Listed below are 14 crystals that contain sulfur together with their elastic constant C12, elastic constant C44 and shear modulus, as calculated with SevenNet-0 in SevenNet 0.13.0.

| crystal | structure | C12 (GPa) | C44 (GPa) | shear modulus (GPa) |
|---|---|---|---|---|
| Zn2Cd2SeS3 | R3m | 43.8 | 16.00 | 19.1 |
| ZnAl2S4 | spinel | 68.0 | 53.02 | 38.6 |
| MgS | wurtzite | 41.0 | 20.22 | 21.1 |
| Cd2SeS | R3m | 37.1 | 12.48 | 14.1 |
| Ni2SeS | P3m1 | 73.0 | 8.41 | 10.2 |
| Zn2TeS | P3m1 | 45.0 | 11.62 | 13.7 |
| CdS | zinc blende | 47.7 | 17.87 | 10.7 |
| VSn3TeS7 | R3m | 20.6 | 13.95 | 14.1 |
| Mg4CuS5 | I4/mmm | 41.5 | 34.56 | 33.4 |
| BeCu3S4 | P-43m | 89.5 | 28.78 | 20.6 |
| CdCu3S4 | P3m1 | 65.7 | 9.66 | 13.2 |
| CdHgS2 | P3m1 | 44.7 | 10.34 | 12.3 |
| ZnBeS2 | I-42d | 59.0 | 50.93 | 38.4 |
| YS | rock salt | 42.7 | 12.78 | 28.4 |

There is a general tendency for the elastic constant C44 to be higher where the shear modulus is higher. One exception is Cd2SeS: its shear modulus of 14.1 GPa is higher than that of CdS (10.7 GPa), but its elastic constant C44, 12.48 GPa, is lower than the 17.87 GPa of CdS. Likewise, YS and Zn2Cd2SeS3 do not follow the general pattern: the shear modulus is higher for YS (28.4 GPa) than for Zn2Cd2SeS3 (19.1 GPa), while the elastic constant C44 is lower for YS (12.78 GPa) than for Zn2Cd2SeS3 (16.00 GPa). If we separate out the 5 crystals that contain cadmium, their mean shear modulus comes to 13.9 GPa, while the rest average 24.3 GPa.